## A look at the shear modulus and minimum optical phonon frequency of crystals that contain magnesium

Here are 12 crystals that contain magnesium, each with its shear modulus and minimum optical phonon frequency. None of these numbers is measured. They come from PBE calculations that I ran in VASP.

| crystal | structure | shear modulus (GPa) | min. optical phonon at Γ (cm⁻¹) |
|---|---|---|---|
| MgTiB2O6 | R-3 | 84.1 | 234 |
| Mg3ZnO4 | Cmmm | 98.8 | 152 |
| Mg3CdO4 | Pm-3m | 84.0 | 139 |
| Mg4ZnO5 | Immm | 104.1 | 130 |
| MgAlAg2 | Heusler | 29.9 | 89 |
| MgZnF4 | Cmmm | 41.0 | 78 |
| MgHfO3 | C2/m | 38.6 | 54 |
| Cs2Mg2BiSb | P4mm | 10.6 | 47 |
| Mg4Te3S | P-4m2 | 13.6 | 46 |
| MgPb2Se2S | P-3m1 | 27.6 | 45 |
| MgZn2Cd2S5 | R3m | 21.8 | 33 |
| MgSc2SiO6 | P-6m2 | 47.9 | -36 |

Crystals with a higher minimum optical phonon frequency mostly turn out to have a higher shear modulus as well. Cs2Mg2BiSb and MgSc2SiO6 break the pattern. With 47 cm⁻¹, Cs2Mg2BiSb has the higher minimum optical phonon frequency (against -36 cm⁻¹ for MgSc2SiO6), while its shear modulus of 10.6 GPa is lower than the 47.9 GPa of MgSc2SiO6.

The shear moduli range from 10.6 GPa for Cs2Mg2BiSb up to 104.1 GPa for Mg4ZnO5. The 6 crystals that contain oxygen average 76.2 GPa in shear modulus. The remaining ones average 24.1 GPa. I list imaginary frequencies as negative numbers in the table. Wherever one appears, the structure is not stable as it stands. Keep in mind that calculations of this sort leave open whether all of these crystals can be made, and some exist only on paper.